## A table of density, formation energy and minimum optical phonon frequency for crystals of space group P4/nmm

Here we summarize PET-MAD-S 1.6 calculations in UPET of the density, formation energy and minimum optical phonon frequency for 10 crystals of space group P4/nmm. The mean atomic mass is not a result of the calculations. It follows directly from the formula.

| crystal | mean atomic mass (u) | density (g/cm³) | formation energy (eV/atom) | min. optical phonon at Γ (cm⁻¹) |
|---|---|---|---|---|
| HfTaN2 | 96.9 | 14.455 | -1.473 | 65 |
| Pd2PbAs2 | 114.0 | 9.503 | -0.228 | -41 |
| NaAuSe | 99.6 | 7.535 | -0.551 | -70 |
| InAgSe2 | 95.2 | 6.875 | -0.404 | 22 |
| CaMgBiF | 73.1 | 5.434 | -1.945 | 69 |
| NaAgSe | 69.9 | 5.296 | -0.750 | 61 |
| NaCuSe | 55.2 | 4.928 | -0.726 | 66 |
| RbAgS | 75.1 | 4.874 | -0.766 | 57 |
| SrMgF4 | 31.3 | 4.006 | -3.880 | -128 |
| CsKScAgCl6 | 53.8 | 3.189 | -2.074 | -39 |

In this table, CaMgBiF has the highest minimum optical phonon frequency, at 69 cm⁻¹, and SrMgF4 the lowest, at -128 cm⁻¹. Knowing the density of a crystal here tells you little about its minimum optical phonon frequency. Along NaCuSe 66 cm⁻¹, NaAgSe 61 cm⁻¹, NaAuSe -70 cm⁻¹, where one element moves down its group and the rest stays the same, the minimum optical phonon frequency goes down at every step. Negative values in the frequency table below are how imaginary phonon frequencies are listed. Where one appears, the structure is not stable as given.